# Crystals of three elements: volume per atom and density

Each row is one of 12 crystals of three elements, with its calculated volume per atom and density. The method was PBEsol, and the program was the unnamed code.

```
crystal           volume per atom (Å³)  density (g/cm³)
SrMnBi2 (I4/mmm)                  28.3              8.2
HgCdTe2 (P-4m2)                   34.3              6.9
GdSiO (R-3m)                      17.3              6.4
Ti3TaSi4 (Pmm2)                   14.8              6.1
ZrSnO4 (Pmma)                     12.5              6.1
ZrTiC2 (R-3m)                     11.3              6.0
GaIn5As6 (P3m1)                   27.3              5.5
In3SbP2 (I-4m2)                   28.2              5.2
AlInAs2 (P3m1)                    25.4              4.8
ZnBe6Ni (R-3m)                     8.8              4.2
Si3GeC4 (Cm)                      10.7              4.0
Li2ZrF6 (P-31m)                   11.1              3.7
```

- Volume per atom and density go together, as a rule. A larger volume per atom mostly comes with a higher density.
- In3SbP2 and Ti3TaSi4 go against this. In3SbP2 has the larger volume per atom (28.2 Å³ against 14.8 Å³) but the lower density (5.2 g/cm³ against 6.1 g/cm³).
- AlInAs2 and ZrSnO4 likewise go against the tendency. With 25.4 Å³, AlInAs2 has the larger volume per atom of the two. ZrSnO4 has 12.5 Å³. Yet the density of AlInAs2, 4.8 g/cm³, is lower than that of ZrSnO4, 6.1 g/cm³.
- Density equals mean atomic mass over volume per atom. Mass in u, volume in Å³, times 1.6605: the result is in g/cm³.
- ZrTiC2 and Li2ZrF6 match in volume per atom (11.3 Å³, 11.1 Å³) but not in density (6.0 g/cm³, 3.7 g/cm³).
- No crystal in the table exceeds SrMnBi2 in density, at 8.2 g/cm³. None falls below Li2ZrF6, at 3.7 g/cm³.